### Minimum direct gap, ionisation energy and electron affinity across films that contain gallium

The table below lists the minimum direct gap, ionisation energy and electron affinity of 16 films that contain gallium, all calculated with LAK in VASP. The geometries used here come from an earlier relaxation with r2SCAN.

```
crystal            crystal structure    film  minimum direct gap (eV)  ionisation energy (eV)  electron affinity (eV)
ScGaN2(11-20)                   P3m1  10.1 Å                     2.27                   4.522                    2.27
GaSb(10-10)                 wurtzite  11.2 Å                     1.03                   4.601                    3.89
Al2Ga3InSb6(010)                  Cm   6.6 Å                     0.66                   4.868                    4.53
Al2GaSb3(010)                   Imm2   6.5 Å                     0.72                   4.926                    4.52
Al4GaSb5(010)                   Imm2  10.9 Å                     1.62                   4.933                    3.97
GaIn4As5(11-20)                  R3m   6.4 Å                     1.10                   5.202                    4.37
GaAs(110)                zinc blende  10.1 Å                     1.64                   5.235                    3.95
GaInAs2(11-20)                  P3m1   8.3 Å                     1.70                   5.387                    3.68
Ga2SeS(100)                   Pmn2_1   9.3 Å                     1.87                   5.468                    3.93
Al2GaInN4(010)                    Cm   8.1 Å                     1.96                   5.663                    3.72
GaBP2(11-20)                     R3m   7.1 Å                     1.44                   5.696                    4.50
AlGaIn3P5(11-20)                 R3m   8.1 Å                     2.19                   5.756                    3.82
GaP(110)                 zinc blende   7.7 Å                     2.48                   5.774                    3.99
GaAlN2(11-20)                    R3m   9.4 Å                     2.70                   5.869                    3.30
Al2GaIn2P5(11-20)                R3m   4.0 Å                     2.66                   6.056                    3.52
Al3GaInP5(11-20)                 R3m   3.9 Å                     2.71                   6.195                    3.54
```

- The minimum direct gap is largest for Al3GaInP5(11-20) (2.71 eV) and smallest for Al2Ga3InSb6(010) (0.66 eV).
- There is a general tendency in the table for a larger minimum direct gap to go with a smaller electron affinity, although it does not hold for every pair.
- It does not hold for GaP(110) against GaInAs2(11-20): minimum direct gap 2.48 eV against 1.70 eV, but electron affinity 3.99 eV against 3.68 eV, so the electron affinity of GaP(110) is larger.
- Of the crystals listed, 4 contain antimony. Their mean minimum direct gap is 1.01 eV, whilst the others come to 2.06 eV.